# Table of maximum atomic spin moment, work function and density of states near the Fermi level: single layers

The table below lists the maximum atomic spin moment, work function and density of states near the Fermi level of 11 single layers. I calculated all values with rVV10 in VASP.

```
crystal   max. spin moment of an atom (μB)  work function (eV)  DOS within 0.2 eV of the Fermi level (states/eV per atom)
CrGa2S4                              2.207               3.888                                                      0.398
VCrP2Se8                             2.837               5.150                                                      0.400
CdFeBr4                              3.473               5.621                                                      0.595
CrTe2                                2.713               5.306                                                      0.621
TiVP2Te6                             2.111               4.545                                                      0.628
VNi3Te8                              1.458               4.777                                                      0.631
CrSe2                                2.488               5.683                                                      0.803
FeClO                                3.414               6.598                                                      0.974
FeBr2                                3.469               5.470                                                      1.004
FeI2                                 3.383               5.205                                                      1.139
CoPd5I2                              2.284               4.734                                                      1.186
```

Crystals with a larger work function mostly have a larger maximum atomic spin moment as well. Not every pair follows this. For CrSe2 the work function is 5.683 eV and for FeI2 it is 5.205 eV, so CrSe2 has the larger work function, yet the maximum atomic spin moment of CrSe2, 2.488 μB, is smaller than that of FeI2, 3.383 μB.